**Computed effective hole mass, effective electron mass and formation energy for a set of crystals that contain oxygen**

The following table gathers calculated values of the effective hole mass, effective electron mass and formation energy for 9 crystals that contain oxygen. All of them come from LDA calculations carried out in CP2K 2026.2.

```
crystal    structure  hole mass (mₑ)  electron mass (mₑ)  formation energy (eV/atom)
Al2O3           C2/m             3.9                0.39                     −3.3455
Y2VPO8         I-4m2             4.0                1.63                     −3.3392
AlGaO3           R3c             1.4                0.35                     −2.7559
Mg4SiSnO8      F-43m             3.0                0.34                     −2.6792
TiCd2SnO6         R3             1.2                0.34                     −2.0483
AlInCu2O4       P2/m             1.1                0.57                     −1.7487
MgSn3O4         Amm2             0.7                0.30                     −1.6177
GeSnO3          Amm2             1.4                0.38                     −1.4121
SnSiO3          Amm2             1.0                0.54                     −1.3784
```

The formation energy spans a range from −3.3455 eV/atom for Al2O3 to −1.3784 eV/atom for SnSiO3. On the whole, the effective hole mass is smaller in crystals whose formation energy is higher, although not in every case.

One exception is GeSnO3: its formation energy of −1.4121 eV/atom is higher than that of AlInCu2O4 (−1.7487 eV/atom), but its effective hole mass, 1.4 mₑ, is larger than the 1.1 mₑ of AlInCu2O4. The 5 crystals that contain tin have a mean formation energy of −1.8271 eV/atom, the others one of −2.7973 eV/atom.